Point defects in crystals that contain iodine: distance to the site's neighbours and gap between filled and empty levels

The table lists the distance to the site's neighbours and gap between filled and empty levels of 10 point defects in crystals that contain iodine. All values were calculated with PBE in the unnamed plane-wave code.

```
crystal	crystal structure	defect	mean distance to neighbours (Å)	gap between filled and empty levels (eV)
InCuPI	I2_12_12_1	12.5% Pd	2.291	0.000
LaBiI2O2	–	As-doped, sheet, cell of 24 atoms	2.352	2.222
CsCu2I3	Cmcm	Te-doped, cell of 24 atoms	2.465	0.092
Cs2SnI6	Fm-3m	Cl-doped, cell of 36 atoms	2.503	0.291
MgCdPI	P3m1	S-doped, −1% biaxial strain in the (0001) plane, cell of 36 atoms	2.540	0.000
Cs2SnI3Br3	Fmm2	Se-doped, cell of 36 atoms	2.563	0.359
AgI	I-4m2	Se-doped, +3% biaxial strain in the (001) plane, cell of 32 atoms	2.569	0.000
AgBiAsI	R3m	14.3% S	2.936	0.000
TlI	I4/mmm	Zn-doped, +1% biaxial strain in the (001) plane, cell of 32 atoms	3.480	0.000
BaIF	P4/nmm	S-doped, cell of 24 atoms	3.968	0.502
```

For these crystals, the gap between filled and empty levels does not follow the distance to the site's neighbours in any clear way.